The numbers below are calculated, not measured. They give minimum direct gaps for 11 crystals of two elements, from LDA+SOC runs in Elk. All crystal structures come from an earlier relaxation with PBEsol. The mean atomic mass column comes straight from the formula, not from the calculations.

| crystal | mean atomic mass (u) | minimum direct gap (eV) |
|---|---|---|
| KH (rock salt) | 20 | 3.06 |
| AlP (zinc blende) | 29 | 3.03 |
| SrO (rock salt) | 52 | 3.18 |
| BN (zinc blende) | 12 | 8.71 |
| CsH (rock salt) | 67 | 1.86 |
| RbH (rock salt) | 43 | 2.49 |
| ScN (zinc blende) | 29 | 2.29 |
| SiGe (zinc blende) | 50 | 1.32 |
| CdSe (zinc blende) | 96 | 0.21 |
| AlN (zinc blende) | 20 | 4.17 |
| GaP (zinc blende) | 50 | 1.64 |

Mean atomic mass and minimum direct gap tend to go opposite ways. Where the mean atomic mass is higher, the minimum direct gap is usually smaller. Compare SrO with ScN. SrO has a higher mean atomic mass (52 u against 29 u). Its minimum direct gap, though, is larger: 3.18 eV against 2.29 eV. CdSe has the smallest minimum direct gap here, 0.21 eV. At the other end is BN, with 8.71 eV. I split the table. The 3 crystals that contain nitrogen average 5.06 eV in minimum direct gap. The remaining ones average 2.10 eV. The series KH 3.06 eV, RbH 2.49 eV, CsH 1.86 eV changes just one element, down a group. The minimum direct gap drops each time.